## Mean nearest-neighbour distance and degree of spin polarisation near the Fermi level in a set of crystals of space group P3m1

I used VASP 6.6.1 with PBE to calculate the mean nearest-neighbour distance and degree of spin polarisation near the Fermi level of 10 crystals of space group P3m1, and the table lists the results.

<table>
<tr><th>crystal</th><th>mean nearest-neighbour distance (Å)</th><th>degree of spin polarisation (%)</th></tr>
<tr><td>Ti2CrCN2</td><td>2.076</td><td>5.03</td></tr>
<tr><td>HfVC</td><td>2.132</td><td>10.88</td></tr>
<tr><td>Co7Ir3</td><td>2.518</td><td>13.43</td></tr>
<tr><td>TiW3CN3</td><td>2.157</td><td>13.51</td></tr>
<tr><td>In2CoSn</td><td>2.812</td><td>23.23</td></tr>
<tr><td>AlCoPt</td><td>2.499</td><td>31.02</td></tr>
<tr><td>CoNi2Pt3Si3</td><td>2.391</td><td>46.75</td></tr>
<tr><td>InCoCu</td><td>2.586</td><td>55.90</td></tr>
<tr><td>Co3PdPt2</td><td>2.567</td><td>62.86</td></tr>
<tr><td>NiPd</td><td>2.565</td><td>73.38</td></tr>
</table>

The degree of spin polarisation near the Fermi level ranges from 5.03 % for Ti2CrCN2 to 73.38 % for NiPd. The table shows a general trend of higher degrees of spin polarisation near the Fermi level in crystals with larger mean nearest-neighbour distances. In2CoSn does not fit this tendency: its mean nearest-neighbour distance is larger than that of NiPd (2.812 Å against 2.565 Å), yet its degree of spin polarisation near the Fermi level is lower (23.23 % against 73.38 %). The mean degree of spin polarisation near the Fermi level is 9.81 % for the 3 crystals that contain carbon and 43.80 % for the others.